Outward shift of the neighbours and maximum shift of a host atom of point defects in crystals that contain tellurium

Below are outward shift of the neighbours and maximum shift of a host atom for 15 point defects in crystals that contain tellurium. All numbers come from MACE-MPA-0 calculations run in MACE.

```
crystal	crystal structure	defect	mean outward shift of neighbours (Å)	max. shift of a host atom (Å)
MgPb2Te2Se	P3m1	Pb vacancy (next to 6 Te), cell of 23 atoms	-0.031	0.174
Mg3Cd3Te5Se	P3m1	Cd-on-Mg antisite (site 1 of 3), cell of 36 atoms	0.049	0.061
Be4TeO7	F-43m	Be vacancy, cell of 47 atoms	0.103	0.149
HfTaTe2S2	–	Te vacancy, sheet, cell of 35 atoms	0.359	0.495
Pb6Te2Se3S	C2/m	Se-on-Pb antisite (site 2 of 2), cell of 36 atoms	-0.026	0.387
Zn2CdTe3	P3m1	Cd vacancy, cell of 23 atoms	-0.270	0.315
Bi2Sb2Te5Se	–	Se-on-Te antisite (next to 1 Bi and 2 Sb), sheet, cell of 20 atoms	-0.013	0.042
CdPbTeSe	R3m	Cd vacancy, cell of 27 atoms	0.108	0.218
CsKTeCl6	F-43m	Cs vacancy, cell of 35 atoms	0.057	0.068
Mg3Cd3Te2SeS3	P31m	Se-on-Te antisite, cell of 36 atoms	-0.146	0.152
HfTe3	–	Te vacancy (next to 4 Hf), sheet, cell of 31 atoms	0.197	0.231
Cd3Te2Se	P6_3mc	Se vacancy, cell of 35 atoms	0.029	0.939
Zn3TeO6	R3	Zn vacancy (site 3 of 3), cell of 39 atoms	0.152	0.174
Zn4Te3Se	R3m	Zn vacancy (site 1 of 4), cell of 31 atoms	-0.176	0.200
Ga4TeSeS2	–	S vacancy (site 1 of 2), sheet, cell of 31 atoms	-0.310	0.346
```

Within this set, the outward shift of the neighbours cannot be read off from the maximum shift of a host atom. The outward shift of the neighbours ranges from −0.310 Å for the S vacancy in Ga4TeSeS2 to 0.359 Å for the Te vacancy in HfTaTe2S2.